## Band gaps computed for crystals that contain hafnium

Table 1 gives calculated values of band gaps for 6 crystals that contain hafnium. The calculations used LDA and were run in GPAW 26.7.0. Before these calculations, all structures had been relaxed with HSE06+D3. The mean atomic mass requires no calculation beyond the formula of each crystal.

| crystal | structure | band gap (eV) | mean atomic mass (u) |
|---|---|---|---|
| Zr3HfS8 | R-3m | 0.7 | 59 |
| ZrHfTi2S8 | P-1 | 0.2 | 52 |
| ZrHfS4 | P2/m | 0.7 | 66 |
| ZrHf3S8 | R-3m | 0.8 | 74 |
| HfS2 | R-3m | 0.8 | 81 |
| HfS3 | P2_1/m | 0.9 | 69 |

Crystals with a larger band gap tend to have a higher mean atomic mass. One exception concerns HfS3 and HfS2. Of the two, HfS3 has the larger band gap, at 0.9 eV compared with 0.8 eV. Its mean atomic mass of 69 u is nevertheless lower than the 81 u found for HfS2.